A table of transverse speed of sound, entropy at 298 K and density for crystals of space group I-4m2

Here are the transverse speed of sound, entropy at 298 K and density I calculated for 9 crystals of space group I-4m2, using PET-OMAD-S as implemented in UPET.

```
crystal     transverse speed of sound (km/s)  entropy at 298 K (J/(K·mol of atoms))  density (g/cm³)
Cd3Te2S                                  1.6                                  44.21            5.612
GaIn2Sb2P                                2.1                                  38.88            5.415
AlGa2SbAs2                               2.6                                  33.67            4.922
Al3Sb2P                                  2.9                                  29.62            3.798
Ga3As2N                                  2.9                                  29.06            5.636
ZrNiRuSi2                                3.5                                  25.64            7.134
YScP2O8                                  4.2                                  15.23            3.999
TaSi2C3                                  3.5                                  14.85            6.519
Al2InN3                                  4.1                                  14.61            4.864
```

As far as this table goes, the transverse speed of sound shows no clear dependence on the density. The highest density belongs to ZrNiRuSi2 and the lowest density belongs to Al3Sb2P, with values of 7.134 g/cm³ and 3.798 g/cm³.